For 13 crystals of three elements, the table gives the densities of states near the Fermi level. The values come from calculations with LDA, carried out in Quantum ESPRESSO. Before these calculations, the structures were relaxed with PBE+D3(BJ). No calculation enters the mean atomic mass. It is derived from the formula of each crystal.

```
crystal,DOS within 0.2 eV of the Fermi level (states/eV per atom),mean atomic mass (u)
ZrSeS (R3m),0.19,67.4
Pt3Se5S (P3m1),0.24,112.5
HgSiSb2 (R3m),0.26,118.0
YCI (C2/m),0.28,75.9
Ga2TeSe2 (R-3m),0.30,85.0
AlPN2 (P-6m2),0.38,21.5
VSnSe4 (P-3m1),0.45,80.9
InAuO2 (P3m1),0.54,85.9
VSbTe4 (P-6m2),0.66,113.9
VSbS4 (P-6m2),0.72,50.2
ReSeS (P6_3mc),0.72,99.1
VSeS (P3m1),0.75,54.0
MoAsBr (P-6m2),0.91,83.6
```

Sorting the crystals by mean atomic mass leaves their densities of states near the Fermi level without a recognizable pattern. Similar mean atomic masses need not mean similar densities of states near the Fermi level. For Ga2TeSe2 and MoAsBr the mean atomic mass is 85.0 u and 83.6 u, while the density of states near the Fermi level is 0.30 states/eV per atom and 0.91 states/eV per atom.